We calculated the substitution energy and density of states near the Fermi level of 9 silicon-doped crystals with PBE, using VASP, and collect the values below.

| crystal | crystal structure | defect | substitution energy (eV) | DOS within 0.4 eV of the Fermi level (states/eV per atom) |
|---|---|---|---|---|
| Zr2NbMoC4 | C2/m | Si-doped, cell of 32 atoms | 1.950 | 0.356 |
| AlB4PN4 | R3m | Si-doped, cell of 40 atoms | 4.306 | 0.082 |
| TiPdGe | P-62m | Si-doped, cell of 27 atoms | -0.367 | 0.660 |
| Al3Ga3PN5 | P3m1 | Si-doped, cell of 36 atoms | 0.546 | 0.124 |
| NbAl10Mo | R-3 | Si-doped, cell of 48 atoms | 0.422 | 0.236 |
| Co2NiS4 | I4_1/amd | Si-doped, cell of 28 atoms | -0.211 | 0.574 |
| Ge5Sn3 | R3 | Si-doped, cell of 32 atoms | 0.158 | 0.367 |
| Hf3Nb3Al2C4 | P-3m1 | Si-doped, cell of 36 atoms | 2.358 | 0.323 |
| LaAl2Ge2 | P-3m1 | Si-doped, cell of 30 atoms | 0.141 | 0.368 |

No crystal in the table exceeds the substitution energy of Si-doped AlB4PN4, and none falls below that of Si-doped TiPdGe. The substitution energy and the density of states near the Fermi level tend to move in opposite directions. Where the substitution energy is higher, the density of states near the Fermi level is mostly lower. Compare Si-doped Zr2NbMoC4 and Si-doped NbAl10Mo: the substitution energy is 1.950 eV for Si-doped Zr2NbMoC4 and 0.422 eV for Si-doped NbAl10Mo, while the density of states near the Fermi level is 0.356 states/eV per atom and 0.236 states/eV per atom. Against the tendency, the density of states near the Fermi level of Si-doped Zr2NbMoC4 is higher. The comparison of Si-doped Hf3Nb3Al2C4 with Si-doped Al3Ga3PN5 gives one more exception. With 2.358 eV, the substitution energy of Si-doped Hf3Nb3Al2C4 is higher than the 0.546 eV of Si-doped Al3Ga3PN5, but the density of states near the Fermi level of Si-doped Hf3Nb3Al2C4 is higher, 0.323 states/eV per atom against 0.124 states/eV per atom. The 3 crystals that contain germanium have a mean substitution energy of -0.023 eV, the others one of 1.562 eV.

The pure elements serve as the source and sink of atoms for the defect energies, and the defects carry no charge.